Computed volume per atom and Young's modulus for a set of crystals that contain aluminium

The following table gives calculated values for the volume per atom and Young's modulus of 13 crystals that contain aluminium. The calculations were carried out in SevenNet with SevenNet-0.

| crystal | structure | volume per atom (Å³) | Young's modulus (GPa) |
|---|---|---|---|
| Sc4AlInN6 | C2/m | 11.220 | 281 |
| GaAlN2 | P3m1 | 11.162 | 249 |
| ScAl2SbO6 | R3 | 10.580 | 193 |
| ZnAlFe2Co4 | P4/mmm | 11.738 | 183 |
| ScAlCu2O4 | P-3m1 | 11.595 | 134 |
| Al4CoNiIr2 | Cmmm | 12.805 | 112 |
| Al3CoRh2 | P-3m1 | 13.021 | 110 |
| Al4NiPtIr2 | Pm | 13.828 | 97 |
| RbAlO2 | Pna2_1 | 16.160 | 79 |
| AlGaAg2O4 | Pc | 13.676 | 54 |
| AlGaSbAs | R3m | 26.990 | 53 |
| Al2Ga2Sb3P | Pm | 27.475 | 50 |
| Sc2Al2GaP5 | Imm2 | 22.919 | 47 |

The table suggests an inverse connection between Young's modulus and volume per atom. Crystals with a higher Young's modulus usually show a smaller volume per atom. The tendency does not hold for every pair. Compare Sc4AlInN6 and ScAl2SbO6: Sc4AlInN6 has the higher Young's modulus (281 GPa against 193 GPa), while its volume per atom is larger (11.220 Å³ against 10.580 Å³). For AlGaAg2O4 the Young's modulus is 54 GPa and for AlGaSbAs it is 53 GPa, almost the same value. The volume per atom, on the other hand, is 13.676 Å³ for AlGaAg2O4 and 26.990 Å³ for AlGaSbAs.